Using PBEsol in CP2K 2026.2, net spin moments per atom were calculated for 13 crystals of space group I4/mmm, and the table gives the results. Unlike the other columns, the mean atomic mass comes from the formula, not from the calculations.

| crystal | mean atomic mass (u) | net moment per atom (μB) |
|---|---|---|
| CrN | 33.0 | 0.000 |
| Mn3Al | 47.9 | 0.395 |
| In2NiF4 | 52.0 | 0.286 |
| Sr2Fe2Se2OF2 | 55.4 | 0.888 |
| Co | 58.9 | 1.758 |
| CoCu2 | 62.0 | 0.550 |
| La2Co2Se2O3 | 66.8 | 0.659 |
| Fe2Pd | 72.7 | 1.941 |
| BaMn2As2 | 79.4 | 0.000 |
| BaMn2Sb2 | 98.1 | 0.000 |
| BaMnSb2 | 108.9 | 0.000 |
| BaMn2Bi2 | 133.0 | 0.000 |
| CoPt2 | 149.7 | 0.904 |

Sr2Fe2Se2OF2 and CoPt2 have nearly the same net spin moment per atom, 0.888 μB and 0.904 μB, yet clearly different values of mean atomic mass: 55.4 u and 149.7 u. In this table the net spin moment per atom and the mean atomic mass show no clear relation. For the 4 crystals that contain barium, the mean net spin moment per atom comes to 0.000 μB. The other crystals give a mean of 0.820 μB.